**Calculated work function, mean nearest-neighbour distance and density of states near the Fermi level for films with (010) faces that contain lead**

The workflow computed work function, mean nearest-neighbour distance and density of states near the Fermi level for 7 films with (010) faces that contain lead. It used PBEsol as the method and GPAW as the program. The results are collected in the following table.

```
crystal,crystal structure,film,work function (eV),mean nearest-neighbour distance (Å),DOS within 0.2 eV of the Fermi level (states/eV per atom)
CrPbO4(010),Cmmm,6.7 Å,5.9,1.9487,0.43
Si2Ge3Pb(010),Imm2,6.1 Å,4.8,2.4740,0.27
Ge2Sn3Pb(010),Imm2,13.4 Å,4.4,2.7149,0.26
Si3Ge3PbC(010),Cm,11.5 Å,4.4,2.1714,0.30
Si3GeSn6Pb2(010),–,"8 Å, Pb at the surface",4.1,2.6811,0.46
In2TlPb3(010),–,"10 Å, Tl at the surface",3.8,3.3076,0.51
Ba6SiGe3Pb2(010),–,"8 Å, Pb at the surface",3.1,3.0021,0.95
```

As a rule, the work function is smaller in crystals whose density of states near the Fermi level is higher. CrPbO4(010) and Ge2Sn3Pb(010) are an example of an exception. Although the density of states near the Fermi level of CrPbO4(010) is higher, at 0.43 states/eV per atom against 0.26 states/eV per atom, its work function is larger, at 5.9 eV against 4.4 eV. Of all crystals in the table, Ba6SiGe3Pb2(010) has the highest density of states near the Fermi level, with 0.95 states/eV per atom. Ge2Sn3Pb(010) has the lowest, with 0.26 states/eV per atom.